**Data for hafnium-doped crystals: calculated substitution energy and distance to the site's neighbours**

Listed here are 16 hafnium-doped crystals with their substitution energy and distance to the site's neighbours. These are calculated values, obtained with MACE-MPA-0 in MACE 0.3.16, not measurements.

```
crystal      crystal structure                      defect  substitution energy (eV)  mean distance to neighbours (Å)
AcN                   wurtzite  Hf-doped, cell of 36 atoms                      −1.4                            2.116
ScRu                 CsCl type  Hf-doped, cell of 32 atoms                      −0.9                            2.767
Ba2ZrO4                 I4/mmm  Hf-doped, cell of 35 atoms                      −0.7                            2.104
NbMoCN                    P3m1  Hf-doped, cell of 36 atoms                      −0.7                            2.261
ZrO2                    Pca2_1  Hf-doped, cell of 24 atoms                      −0.6                            2.164
TiAu2                   I4/mmm  Hf-doped, cell of 27 atoms                      −0.4                            2.866
ZrTa2C3                  P-3m1  Hf-doped, cell of 24 atoms                      −0.3                            2.303
TiTaC2                  P4/mmm  Hf-doped, cell of 32 atoms                      −0.1                            2.252
Zr2Si                   I4/mcm  Hf-doped, cell of 24 atoms                       0.0                            3.203
ZrZn4Sb2As2             P4/mmm  Hf-doped, cell of 36 atoms                       0.3                            2.832
TiMo                 CsCl type  Hf-doped, cell of 32 atoms                       0.3                            2.809
Ta                         bcc  Hf-doped, cell of 32 atoms                       0.4                            2.931
TiW                       Cmmm  Hf-doped, cell of 32 atoms                       0.5                            2.808
ZnTe               zinc blende  Hf-doped, cell of 32 atoms                       1.0                            2.757
Li                         bcc  Hf-doped, cell of 54 atoms                       2.1                            3.022
YB6                      Pm-3m  Hf-doped, cell of 56 atoms                       2.4                            3.078
```

The largest distance to the site's neighbours in the table belongs to Hf-doped Zr2Si (3.203 Å). The smallest distance to the site's neighbours belongs to Hf-doped Ba2ZrO4 (2.104 Å). The substitution energy and the distance to the site's neighbours tend to go together here. Where the substitution energy is higher, the distance to the site's neighbours is mostly larger as well. One exception is Hf-doped ZnTe. Its substitution energy is higher than that of Hf-doped TiAu2 (1.0 eV against −0.4 eV), yet its distance to the site's neighbours is smaller (2.757 Å against 2.866 Å). Averaged over the 3 crystals that contain carbon, the distance to the site's neighbours is 2.272 Å, compared with 2.727 Å for the rest. These energies describe neutral defects, where atoms are exchanged with the pure elements.